The table lists the band gaps of 6 crystals of two elements, calculated with G0W0@PBEsol in VASP. Crystal structures were relaxed beforehand with HSE06+D3. Mean atomic masses are derived from the formulae and do not result from the calculations.

```
crystal  structure  mean atomic mass (u)  band gap (eV)
CO2           Pnma                  14.7         10.529
N2O           Pnma                  14.7         10.684
AsCl3          R-3                  45.3          6.378
InBr3         C2/m                  88.6          4.291
HgCl2         Pnma                  90.5          5.106
HgCl2    CdI2 type                  90.5          3.452
```

The band gap ranges from 3.452 eV for HgCl2 (CdI2 type) to 10.684 eV for N2O. In most cases the band gap is smaller where the mean atomic mass is higher. Compared with InBr3, HgCl2 (Pnma) has a higher mean atomic mass (90.5 u against 88.6 u), while its band gap is larger (5.106 eV against 4.291 eV). The band gap averages 4.979 eV over the 3 entries that contain chlorine and 8.501 eV over all other entries.